**Table of density of states near the Fermi level and lattice parameter a for crystals of space group P4mm that contain nickel**

The table lists the density of states near the Fermi level and lattice parameter a of 8 crystals of space group P4mm that contain nickel, calculated with PBEsol in SIESTA.

| crystal | DOS within 0.2 eV of the Fermi level (states/eV per atom) | a (Å) |
|---|---|---|
| NiPtRu2 | 1.190 | 2.67 |
| TiAlCoNi | 0.908 | 2.92 |
| TaAlNiRu | 0.891 | 3.02 |
| Fe2Co3Ni3 | 0.782 | 3.49 |
| MnFeNiPd | 0.700 | 2.68 |
| Mg2Co3Ni3C2 | 0.669 | 3.75 |
| ScNiO3 | 0.296 | 3.57 |
| NiPtSi2 | 0.255 | 3.26 |

Crystals with a larger lattice parameter a mostly have a lower density of states near the Fermi level. One exception: TaAlNiRu has a larger lattice parameter a than MnFeNiPd (3.02 Å against 2.68 Å), while its density of states near the Fermi level is higher (0.891 states/eV per atom against 0.700 states/eV per atom). Likewise, Mg2Co3Ni3C2 has a larger lattice parameter a than NiPtSi2 (3.75 Å against 3.26 Å), while its density of states near the Fermi level is higher: 0.669 states/eV per atom against 0.255 states/eV per atom. For NiPtRu2 and MnFeNiPd, the lattice parameter a is close (2.67 Å, 2.68 Å), while the density of states near the Fermi level is not (1.190 states/eV per atom, 0.700 states/eV per atom).